The table below lists the density of states near the Fermi level, mean nearest-neighbour distance and density of 9 crystals that contain antimony, all calculated with LDA in SIESTA.

```
crystal                    DOS within 0.2 eV of the Fermi level (states/eV per atom)  mean nearest-neighbour distance (Å)  density (g/cm³)
Tl2BiSb (P4/mmm)                                                                 0.5                                3.312            10.64
GaAlSb2 (C2/m)                                                                   0.3                                2.819             6.24
AuSb4 (C2/c)                                                                     0.4                                2.808             8.63
Au3SnSb (P2/m)                                                                   0.3                                2.776            12.45
CaZnGeSb2 (P-6m2)                                                                0.3                                2.762             5.11
PtSnSb (Pmn2_1)                                                                  0.3                                2.654            10.54
In5Sb4N (R3m)                                                                    0.2                                2.608             5.94
CaSbO3 (cubic perovskite)                                                        0.1                                2.236             4.95
AlBSbN (P3m1)                                                                    0.2                                2.176             4.76
```

No crystal in the table has a mean nearest-neighbour distance above that of Tl2BiSb (3.312 Å) or below that of AlBSbN (2.176 Å). Where the mean nearest-neighbour distance is larger, the density of states near the Fermi level is usually higher too. An exception to watch for is GaAlSb2. Its mean nearest-neighbour distance of 2.819 Å is above the 2.808 Å of AuSb4, and still its density of states near the Fermi level (0.3 states/eV per atom) is lower than that of AuSb4 (0.4 states/eV per atom). LDA usually gives volumes slightly smaller than measured, and so densities slightly too high.